Data brief: density of states near the Fermi level and mean nearest-neighbour distance of sheets that contain sulfur

The table lists density of states near the Fermi level and mean nearest-neighbour distance for 12 sheets that contain sulfur. All values were calculated with PBEsol in GPAW 26.7.0.

```
crystal    DOS within 0.2 eV of the Fermi level (states/eV per atom)  mean nearest-neighbour distance (Å)
Nb3SeS5                                                         0.77                                2.466
Ti2Te3S                                                         0.65                                2.572
TiVSe2S2                                                        0.57                                2.400
NbWSeS3                                                         0.52                                2.432
NbSnSe2S2                                                       0.47                                2.522
Hf3VSe7S                                                        0.44                                2.561
TiReSe2S2                                                       0.34                                2.411
Hf2VSnS8                                                        0.33                                2.455
HfReSe2S2                                                       0.28                                2.451
BaSiCS                                                          0.21                                2.093
Sn2TeSeS2                                                       0.20                                2.654
Al2Ge2S5                                                        0.04                                2.496
```

Sn2TeSeS2 has the largest mean nearest-neighbour distance in the table: 2.654 Å. BaSiCS has the smallest: 2.093 Å. There is no clear pattern between the density of states near the Fermi level and the mean nearest-neighbour distance in this data.